Mean nearest-neighbour distance, band gap and ionisation energy for films with (010) faces

Below are 11 films with (010) faces with their mean nearest-neighbour distance, band gap and ionisation energy. All values are calculated: HSE06, run in VASP.

```
crystal             crystal structure    film  mean nearest-neighbour distance (Å)  band gap (eV)  ionisation energy (eV)
CaAl2O4(010)                   P2_1/m   3.8 Å                               1.9153           5.08                     6.4
NbAlO4(010)                  P2_12_12   4.9 Å                               1.8233           4.18                     7.6
SiGeN2O(010)                       Cc   5.6 Å                               1.6619           3.51                     7.2
InAlN2(010)                    Pna2_1   6.6 Å                               1.8897           2.44                     6.2
ZnInAgTe3(010)                     Cm   4.5 Å                               2.6427           2.32                     5.7
KTlO(010)                        C2/m   7.2 Å                               2.3884           2.05                     4.0
Al4Sb2AsP(010)                     Cm   8.3 Å                               2.4454           1.57                     5.6
Cu2SiSeS2(010)                   Imm2  22.0 Å                               2.1965           1.40                     5.3
Al2BAs3(010)                     Imm2  17.1 Å                               2.2199           1.21                     5.0
AlGa2As2P(010)                   Imm2   5.9 Å                               2.3947           1.05                     5.9
Al3Ga3Sb2As3P(010)                 Cm   6.1 Å                               2.4526           0.94                     5.6
```

The band gap and the ionisation energy tend to rise together in this table. KTlO(010) and AlGa2As2P(010) go against this. KTlO(010) has the larger band gap (2.05 eV against 1.05 eV), yet its ionisation energy is lower: 4.0 eV against 5.9 eV.